We ran PBEsol calculations in the unnamed code on 14 crystals of space group Cmc2_1, and what you see in the table are the resulting minimum optical phonon frequency and longitudinal speed of sound.

```
crystal    min. optical phonon at Γ (cm⁻¹)  longitudinal speed of sound (km/s)
Ag2SnTe3                             19.80                                3.17
Cu2GeSe2S                            50.19                                4.61
Ag2SiSe3                             23.51                                3.63
InB2N3                               85.85                                8.84
Ag2SnSeS2                            25.30                                3.74
CdHg2SeS2                            25.23                                3.34
MoP2                                217.18                                7.82
LaTaO4                               55.46                                5.36
CdHg2Se2S                            22.45                                3.22
YTaO4                                68.95                                5.36
Sr2ZnAsP                             76.37                                4.46
Ag2SiTe3                             23.36                                3.45
Sr2MgSb2                             58.72                                3.65
Ag2GeTe3                             20.30                                3.30
```

For longitudinal speed of sound, the two ends are InB2N3 at 8.84 km/s and Ag2SnTe3 at 3.17 km/s. If you sort by longitudinal speed of sound, you'll see that the minimum optical phonon frequency mostly goes up along with it, so a higher longitudinal speed of sound tends to come with a higher minimum optical phonon frequency. Against the trend, LaTaO4 has a higher longitudinal speed of sound than Sr2ZnAsP, 5.36 km/s against 4.46 km/s, and a minimum optical phonon frequency that is lower, 55.46 cm⁻¹ against 76.37 cm⁻¹. If we go down the group in the series Ag2SiTe3 3.45 km/s, Ag2GeTe3 3.30 km/s, Ag2SnTe3 3.17 km/s, the longitudinal speed of sound keeps falling. Averaged over the 5 crystals that contain silver, the longitudinal speed of sound is 3.46 km/s, while the others come to 5.18 km/s.